## Young's modulus, elastic constant C44, maximum zone-centre phonon frequency without LO shift and Debye temperature for crystals of space group P3m1

I computed Young's modulus, elastic constant C44, maximum zone-centre phonon frequency without LO shift and Debye temperature for 14 crystals of space group P3m1 with PET-OMat-S, using UPET 0.3.1. The results are in the table.

| crystal | Young's modulus (GPa) | C44 (GPa) | max. phonon at Γ, no LO shift (cm⁻¹) | elastic Debye temperature (K) |
|---|---|---|---|---|
| Al6Sb3As2P | 81 | 29 | 417.54 | 327.6 |
| Co2AgIr | 187 | 45 | 281.57 | 328.8 |
| CoCuSe2 | 28 | 8 | 253.48 | 163.3 |
| Al2NiRh | 167 | 59 | 413.85 | 436.1 |
| ZnCuSeS | 58 | 20 | 283.58 | 257.6 |
| Zn3Cd3SeS5 | 61 | 20 | 318.03 | 260.0 |
| HfV2WN4 | 519 | 199 | 640.40 | 677.2 |
| ScGa2N3 | 178 | 46 | 662.93 | 532.0 |
| Cd7HgSe8 | 42 | 14 | 183.38 | 179.9 |
| HfTaNbN3 | 228 | 160 | 531.17 | 391.7 |
| AlIn2Sb2N | 39 | 16 | 655.20 | 183.8 |
| MgZnHgTe3 | 38 | 13 | 248.22 | 167.1 |
| HfCrWC3 | 402 | 195 | 647.10 | 556.6 |
| Ti3Ta5C4 | 70 | 15 | 652.68 | 209.1 |

Crystals with a higher Debye temperature mostly have a higher Young's modulus too. Compare Al2NiRh and Co2AgIr. The Debye temperature of Al2NiRh is higher (436.1 K against 328.8 K), but its Young's modulus, 167 GPa, is lower than that of Co2AgIr, 187 GPa. I see one more departure in ScGa2N3 and HfTaNbN3. Although ScGa2N3 has the higher Debye temperature at 532.0 K (HfTaNbN3: 391.7 K), the Young's modulus of ScGa2N3 is lower, at 178 GPa compared with 228 GPa for HfTaNbN3.